Density, density of states near the Fermi level and mean nearest-neighbour distance, computed for crystals of three elements

The table below lists density, density of states near the Fermi level and mean nearest-neighbour distance for 11 crystals of three elements, all calculated with r2SCAN+D3(BJ) in VASP 6.6.1.

```
crystal,density (g/cm³),DOS within 0.2 eV of the Fermi level (states/eV per atom),mean nearest-neighbour distance (Å)
B3SbN4 (Imm2),3.3,0.196,1.4746
B2SbN (Cmm2),4.2,0.226,1.6309
CuSnO2 (P4/nmm),6.3,0.363,2.0060
Cu4SnN4 (P-43m),6.7,0.682,2.0247
TiClO (Pmmn),3.4,0.519,2.1389
Cu2AsCl (P3m1),5.9,0.388,2.3519
AgAuS2 (C2/m),7.7,0.095,2.3896
WSnS4 (Cm),5.7,0.254,2.4405
Ti3TeSe5 (P3m1),5.4,0.251,2.5688
LiAlAg2 (Heusler),6.9,0.253,2.6930
AgAu2Sn (Amm2),13.9,0.257,2.8862
```

No clear relation between density and density of states near the Fermi level appears in this table. Cu4SnN4 shows the highest density of states near the Fermi level in the table (0.682 states/eV per atom), while AgAuS2 shows the lowest (0.095 states/eV per atom). A mean density of states near the Fermi level of 0.478 states/eV per atom holds for the 3 crystals that contain copper. For the remaining crystals it is 0.256 states/eV per atom.